## Results for point defects in crystals that contain silicon: substitution energy, maximum gap near the Fermi level, change in volume per atom and distance to the site's neighbours

Listed below are 15 point defects in crystals that contain silicon together with their substitution energy, maximum gap near the Fermi level, change in volume per atom and distance to the site's neighbours. These quantities were computed with r2SCAN, and the calculations were run in the unnamed plane-wave code.

```json
[
  {"crystal": "Si3N4", "crystal structure": "P6_3/m", "defect": "Li-doped, cell of 42 atoms", "substitution energy (eV)": 7.5, "max. gap near the Fermi level (eV)": 4.10, "change in volume (%)": 1.60, "mean distance to neighbours (Å)": 1.89},
  {"crystal": "MgZnSi2O6", "crystal structure": "R3", "defect": "In-doped, cell of 40 atoms", "substitution energy (eV)": 6.8, "max. gap near the Fermi level (eV)": 4.73, "change in volume (%)": 4.07, "mean distance to neighbours (Å)": 2.09},
  {"crystal": "SiN2", "crystal structure": "Pa-3", "defect": "Zn-doped, cell of 48 atoms", "substitution energy (eV)": 5.6, "max. gap near the Fermi level (eV)": 4.61, "change in volume (%)": 1.40, "mean distance to neighbours (Å)": 2.01},
  {"crystal": "MgZnSiGeO6", "crystal structure": "R3", "defect": "Ga-doped, cell of 40 atoms", "substitution energy (eV)": 5.2, "max. gap near the Fermi level (eV)": 3.85, "change in volume (%)": 1.84, "mean distance to neighbours (Å)": 2.16},
  {"crystal": "MgSiN2", "crystal structure": "Pna2_1", "defect": "Na-doped, cell of 32 atoms", "substitution energy (eV)": 3.6, "max. gap near the Fermi level (eV)": 4.05, "change in volume (%)": 1.65, "mean distance to neighbours (Å)": 2.29},
  {"crystal": "ZrHfSiGeO8", "crystal structure": "I-4", "defect": "Nb-doped, cell of 48 atoms", "substitution energy (eV)": 3.5, "max. gap near the Fermi level (eV)": 2.85, "change in volume (%)": -0.54, "mean distance to neighbours (Å)": 2.19},
  {"crystal": "HfSi4C5", "crystal structure": "I-4", "defect": "B-doped, cell of 40 atoms", "substitution energy (eV)": 2.0, "max. gap near the Fermi level (eV)": 1.61, "change in volume (%)": 1.13, "mean distance to neighbours (Å)": 2.02},
  {"crystal": "SiS2", "crystal structure": "I-42d", "defect": "In-doped, cell of 48 atoms", "substitution energy (eV)": 1.9, "max. gap near the Fermi level (eV)": 3.44, "change in volume (%)": 1.42, "mean distance to neighbours (Å)": 2.45},
  {"crystal": "Si2N2O", "crystal structure": "Cmc2_1", "defect": "V-doped, cell of 40 atoms", "substitution energy (eV)": 1.8, "max. gap near the Fermi level (eV)": 1.60, "change in volume (%)": 1.48, "mean distance to neighbours (Å)": 1.83},
  {"crystal": "ZnCu2SiS4", "crystal structure": "Pmn2_1", "defect": "In-doped, cell of 32 atoms", "substitution energy (eV)": 1.7, "max. gap near the Fermi level (eV)": 0.56, "change in volume (%)": 2.72, "mean distance to neighbours (Å)": 2.64},
  {"crystal": "SiC", "crystal structure": "R3m", "defect": "Ge-doped, cell of 70 atoms", "substitution energy (eV)": 1.4, "max. gap near the Fermi level (eV)": 2.35, "change in volume (%)": 0.43, "mean distance to neighbours (Å)": 1.96},
  {"crystal": "ZnCdSi2As4", "crystal structure": "I-4", "defect": "Ag-doped, cell of 40 atoms", "substitution energy (eV)": 1.3, "max. gap near the Fermi level (eV)": 1.16, "change in volume (%)": -0.48, "mean distance to neighbours (Å)": 2.54},
  {"crystal": "Cu2HgSiTe4", "crystal structure": "I-42m", "defect": "Se-doped, cell of 32 atoms", "substitution energy (eV)": -0.3, "max. gap near the Fermi level (eV)": 0.24, "change in volume (%)": -1.26, "mean distance to neighbours (Å)": 2.51},
  {"crystal": "Cu2SiS3", "crystal structure": "Cc", "defect": "V-doped, cell of 36 atoms", "substitution energy (eV)": -0.9, "max. gap near the Fermi level (eV)": 0.79, "change in volume (%)": 0.71, "mean distance to neighbours (Å)": 2.26},
  {"crystal": "CdSiN2", "crystal structure": "Pna2_1", "defect": "O-doped, cell of 32 atoms", "substitution energy (eV)": -1.3, "max. gap near the Fermi level (eV)": 1.64, "change in volume (%)": 1.05, "mean distance to neighbours (Å)": 1.74}
]
```

Among the crystals in the table, Li-doped Si3N4 has the highest substitution energy, at 7.5 eV, and O-doped CdSiN2 has the lowest substitution energy, at −1.3 eV. In general, the substitution energy tends to be higher where the maximum gap near the Fermi level is larger. O-doped CdSiN2 and In-doped ZnCu2SiS4 do not follow the tendency. The maximum gap near the Fermi level is 1.64 eV for O-doped CdSiN2 and 0.56 eV for In-doped ZnCu2SiS4, so larger for O-doped CdSiN2, while the substitution energy of O-doped CdSiN2 (−1.3 eV) is lower than that of In-doped ZnCu2SiS4 (1.7 eV). The defects are treated as neutral, and their energies refer to the exchange of atoms with the pure elements.